This table holds calculated formation energy and volume per atom for 16 crystals of space group Pnma. The calculations used PBE and were run in VASP 6.6.1. The mean atomic mass is fixed by the formula of each crystal, so it is not an output of the calculations.

| crystal | mean atomic mass (u) | formation energy (eV/atom) | volume per atom (Å³) |
|---|---|---|---|
| GaAu | 133.35 | −0.237 | 18.4 |
| DyAlNi5 | 68.99 | −0.445 | 13.4 |
| Pr3FeSiGe | 96.55 | −0.507 | 25.0 |
| DyCoSn | 113.38 | −0.489 | 20.4 |
| TmMnGe | 98.83 | −0.534 | 18.7 |
| TmCoGe | 100.16 | −0.682 | 17.0 |
| LaGaO3 | 51.33 | −2.683 | 12.3 |
| TiPtSi | 90.34 | −1.012 | 15.0 |
| FeRhSi | 62.28 | −0.486 | 12.6 |
| TmZn2CoAs3 | 83.34 | −0.379 | 18.4 |
| SmMnS2Br | 69.86 | −1.673 | 22.5 |
| Mn2SbP4 | 50.79 | −0.106 | 15.0 |
| ZrAs2 | 80.36 | −0.855 | 19.4 |
| TmNiB2 | 62.31 | −0.517 | 11.4 |
| BaMn4B | 61.32 | 0.376 | 16.4 |
| ZrVP | 57.71 | −1.131 | 15.4 |

There is no clear trend linking the mean atomic mass to the formation energy in these results. The highest formation energy in the table belongs to BaMn4B (0.376 eV/atom), the lowest to LaGaO3 (−2.683 eV/atom). The mean atomic mass hardly differs between LaGaO3 (51.33 u) and Mn2SbP4 (50.79 u), while the formation energy does: −2.683 eV/atom against −0.106 eV/atom.

Densities from PBE are usually slightly too low, because the volumes are slightly larger than measured.